Crystals that contain carbon: volume per atom, longitudinal speed of sound, Young's modulus and bulk modulus

All values in the table were calculated with PET-OMAD-S using UPET 0.3.1. They cover the volume per atom, longitudinal speed of sound, Young's modulus and bulk modulus of 10 crystals that contain carbon.

| crystal | structure | volume per atom (Å³) | longitudinal speed of sound (km/s) | Young's modulus (GPa) | bulk modulus (GPa) |
|---|---|---|---|---|---|
| Si9SnC2 | Cm | 16.66 | 6.291 | 67 | 97.6 |
| Ge7C | P-43m | 19.63 | 5.030 | 110 | 81.6 |
| Si5Ge2C | P-42m | 17.65 | 6.927 | 128 | 101.6 |
| Nb2Ge3C5 | R3m | 12.84 | 6.857 | 206 | 176.8 |
| SnC | rock salt | 13.33 | 6.060 | 266 | 152.5 |
| Ta4BC | P4/nbm | 13.01 | 5.336 | 369 | 257.2 |
| Ta3Nb2C5 | C2/m | 10.98 | 6.412 | 378 | 294.6 |
| HfTa3C4 | Pm-3m | 11.20 | 5.949 | 408 | 289.7 |
| Ti3CN2 | C2/m | 9.46 | 9.811 | 450 | 272.4 |
| SiC7 | P-43m | 6.80 | 14.791 | 711 | 336.0 |

SiC7 marks the upper end of the bulk modulus range with 336.0 GPa, and Ge7C the lower end with 81.6 GPa. Crystals with a higher bulk modulus tend to have a smaller volume per atom.

The trend does not hold for Si5Ge2C compared with Si9SnC2. With a bulk modulus of 101.6 GPa against 97.6 GPa, Si5Ge2C still has the larger volume per atom, 17.65 Å³ against 16.66 Å³. Splitting the table into the 3 crystals that contain germanium and the rest gives mean bulk moduli of 120.0 GPa and 242.9 GPa.